Calculated substitution energy and density of states near the Fermi level of sulfur-doped crystals

Below are 9 sulfur-doped crystals with their substitution energy and density of states near the Fermi level. All values were calculated with PBEsol in VASP.

```
crystal  crystal structure                                                            defect  substitution energy (eV)  DOS within 0.4 eV of the Fermi level (states/eV per atom)
BaIr2P2             I4/mmm                                         S-doped, cell of 25 atoms                       0.9                                                       0.46
Hf5C2N3               R-3m                                         S-doped, cell of 30 atoms                       2.1                                                       0.24
InSb                  Cmcm                                         S-doped, cell of 24 atoms                      -0.7                                                       0.37
Al4PN3                P3m1                                         S-doped, cell of 32 atoms                      -0.7                                                       0.12
NiTeSe                P3m1                                         S-doped, cell of 27 atoms                       0.0                                                       0.48
HfN              rock salt                                         S-doped, cell of 32 atoms                       3.1                                                       0.29
CsO2                I4/mmm  S-doped, −2% biaxial strain in the (001) plane, cell of 24 atoms                      -0.3                                                       1.12
Ti2AlN            P6_3/mmc                                         S-doped, cell of 32 atoms                       2.7                                                       0.45
BaRuO3                R-3m                                         S-doped, cell of 30 atoms                       2.3                                                       0.60
```

There is no obvious link between the density of states near the Fermi level and the substitution energy here. The 4 crystals that contain nitrogen have a mean density of states near the Fermi level of 0.28 states/eV per atom, compared with 0.61 states/eV per atom for the rest.